# Calculated minimum direct gaps of crystals that contain aluminium

This table covers 11 crystals that contain aluminium. The columns give minimum direct gaps, calculated with LAK in VASP. These calculations start from structures relaxed with another method, PBEsol. No calculation is needed for the mean atomic mass. The formula gives it.

```
crystal           mean atomic mass (u)  minimum direct gap (eV)
Al4GaInN6 (Cm)                    31.4                    3.346
Al2GaSb3 (Imm2)                   81.5                    1.636
AlSbO4 (P3_121)                   35.5                    3.441
AlGa2As3 (P3m1)                   65.2                    1.633
AlGa2N3 (C2/c)                    34.7                    2.496
Al2B3N5 (R3m)                     15.6                    4.644
AlGaSbAs (R3m)                    73.3                    1.114
VAlC2 (R3m)                       25.5                    1.753
AlIn3N4 (Pm-3m)                   53.4                    2.328
Al4InAs3P2 (R3m)                  50.9                    2.034
AlGa2N3 (Imm2)                    34.7                    3.376
```

A higher mean atomic mass mostly goes with a smaller minimum direct gap. Compare AlSbO4 and VAlC2. For AlSbO4, the mean atomic mass is 35.5 u, for VAlC2 it is 25.5 u. So the mean atomic mass of AlSbO4 is higher. But the minimum direct gap of AlSbO4, 3.441 eV, is larger than that of VAlC2, 1.753 eV. Al2B3N5 has the largest minimum direct gap in the table, 4.644 eV. The smallest minimum direct gap belongs to AlGaSbAs, with 1.114 eV. The mean minimum direct gap is 3.238 eV for the 5 crystals that contain nitrogen. It is 1.935 eV for the rest.